### Crystals that contain titanium: density of states near the Fermi level and mean nearest-neighbour distance

This page collects 10 crystals that contain titanium together with their density of states near the Fermi level and mean nearest-neighbour distance, which we calculated with SOGGA using VASP 6.6.1.

| crystal | structure | DOS within 0.2 eV of the Fermi level (states/eV per atom) | mean nearest-neighbour distance (Å) |
|---|---|---|---|
| TiTa3C4 | Pmmm | 0.3 | 2.188 |
| TiVN | P4/nmm | 0.5 | 1.968 |
| Ti2Ta2CN | P3m1 | 0.7 | 2.118 |
| TiVC | P4/nmm | 0.8 | 2.006 |
| ZrTi3C4 | Cmmm | 0.2 | 2.169 |
| BaTiSe3 | P4mm | 0.3 | 2.649 |
| Ti6AlSnC2 | Fm-3m | 0.7 | 2.253 |
| TiPd | Pmma | 1.2 | 2.700 |
| TiVAs | P4/nmm | 0.6 | 2.541 |
| Ti5Se4 | I4/m | 0.7 | 2.577 |

The largest mean nearest-neighbour distance in the table belongs to TiPd (2.700 Å), and the smallest to TiVN (1.968 Å). The density of states near the Fermi level does not follow the mean nearest-neighbour distance in any recognisable pattern across this set.